## Table of band gap and ionisation energy for sheets that contain cadmium

The values below are calculated, not measured. They give the band gap and ionisation energy of 13 sheets that contain cadmium, from HSE06@PBE runs in GPAW. The structures used here come from an earlier relaxation with r2SCAN+D3(BJ).

| crystal | form | band gap (eV) | ionisation energy (eV) |
|---|---|---|---|
| CdPbTe2 | single layer | 1.64 | 5.96 |
| CdGeBr6 | single layer | 2.61 | 7.75 |
| Cd2I3Cl | 3 layers | 2.89 | 6.89 |
| CdI2 | single layer | 3.33 | 6.88 |
| ZnCdH4O4 | 2 layers | 3.83 | 5.41 |
| CdH2O2 | single layer | 3.90 | 5.73 |
| MgCdH4O4 | 2 layers | 4.10 | 5.38 |
| CdBr2 | turned 180°, Br over Br | 4.24 | 7.97 |
| Cd3Br4Cl2 | single layer | 4.60 | 8.16 |
| CdMoTeO6 | single layer | 4.68 | 8.87 |
| CdCl2 | turned 180°, Cl over Cd | 5.09 | 8.90 |
| MgCd2Cl6 | 3 layers | 5.25 | 8.86 |
| Zn3CdCl8 | single layer | 5.74 | 8.75 |

In most cases, a crystal with a larger band gap also has a higher ionisation energy. This is a tendency, not a law. CdGeBr6 and MgCdH4O4 are a counterexample. With 4.10 eV against 2.61 eV, MgCdH4O4 has the larger band gap. But its ionisation energy is lower: 5.38 eV, against 7.75 eV for CdGeBr6. Split the table in two. The 3 crystals that contain hydrogen have a mean ionisation energy of 5.51 eV. The remaining ones average 7.90 eV. CdCl2 has the highest ionisation energy in the table, 8.90 eV. MgCdH4O4 has the lowest, 5.38 eV.